The 13 crystals of three elements in the table below were treated with r2SCAN in VASP, and their calculated transverse speed of sound and longitudinal speed of sound are listed.

```
crystal	structure	transverse speed of sound (km/s)	longitudinal speed of sound (km/s)
Cu2HgBr4	I-42m	1.08	2.260
Pb4Te3Se	Pmmm	1.83	3.157
GaAuTe2	I-42d	1.73	3.385
Cd4TeS3	P3m1	1.78	3.878
CdHgS2	P4/mmm	1.89	3.920
Lu3TlC	Pm-3m	2.68	4.230
Mg2TeS	I-42d	2.34	4.760
YNiSb	half-Heusler	2.94	5.045
SnNF	half-Heusler	3.50	6.338
GaInN2	Pmc2_1	3.44	6.383
Al3GaRu2	C2	3.98	6.869
BaTiO3	cubic perovskite	4.45	7.505
CaSiO3	cubic perovskite	6.36	10.566
```

The longitudinal speed of sound and the transverse speed of sound broadly increase together across the table. The comparison of GaAuTe2 with Pb4Te3Se runs counter to this trend. Although GaAuTe2 has the higher longitudinal speed of sound of the two (3.385 km/s against 3.157 km/s), its transverse speed of sound is lower (1.73 km/s against 1.83 km/s). At 10.566 km/s, the longitudinal speed of sound of CaSiO3 is the highest in the set. The lowest value, 2.260 km/s, belongs to Cu2HgBr4. Separating the table into the 4 crystals that contain tellurium and the others gives mean longitudinal speeds of sound of 3.795 km/s and 5.902 km/s respectively.